## Formation energy and band gap of crystals of space group P2_1/m

We calculated formation energy and band gap for 17 crystals of space group P2_1/m with rVV10, running VASP. The values follow. The mean atomic mass column follows directly from each formula.

| crystal | formation energy (eV/atom) | band gap (eV) | mean atomic mass (u) |
|---|---|---|---|
| WMoTe4 | −0.081 | 0.000 | 131.7 |
| PbH9C3I | −0.124 | 2.753 | 27.1 |
| PbH9C3Cl | −0.165 | 3.300 | 20.6 |
| SnH9C3I | −0.202 | 3.439 | 20.8 |
| Ge2TeS | −0.222 | 0.236 | 76.2 |
| GeH9C3I | −0.239 | 3.827 | 17.5 |
| NbMoTe4 | −0.258 | 0.000 | 116.5 |
| WSnTeS3 | −0.312 | 0.000 | 87.7 |
| GeSnSe2 | −0.353 | 0.621 | 87.3 |
| GePbSe2 | −0.392 | 0.314 | 109.4 |
| ReWTeS3 | −0.436 | 0.000 | 99.0 |
| ZrMoTe4 | −0.446 | 0.000 | 116.3 |
| WMoTeS3 | −0.690 | 0.521 | 83.9 |
| MoTeO6 | −1.351 | 0.000 | 39.9 |
| ReMoO6 | −1.856 | 0.000 | 47.3 |
| CrMoO6 | −1.882 | 1.362 | 30.5 |
| WMoO6 | −2.178 | 1.346 | 47.0 |

For GeH9C3I 3.827 eV, SnH9C3I 3.439 eV, PbH9C3I 2.753 eV, which differ only in one element from the same group, the band gap falls steadily. Broadly, mean atomic mass falls as band gap rises. GeSnSe2 and MoTeO6 go against this tendency. The band gap of GeSnSe2 is 0.621 eV and that of MoTeO6 is 0.000 eV, but the mean atomic mass of GeSnSe2, 87.3 u, is higher than that of MoTeO6, 39.9 u. Split by whether they contain carbon, the crystals give mean band gaps of 3.330 eV for the 4 that do and 0.338 eV for the others. Some of these crystals exist only on paper, and calculations like these do not tell whether all of them can be made.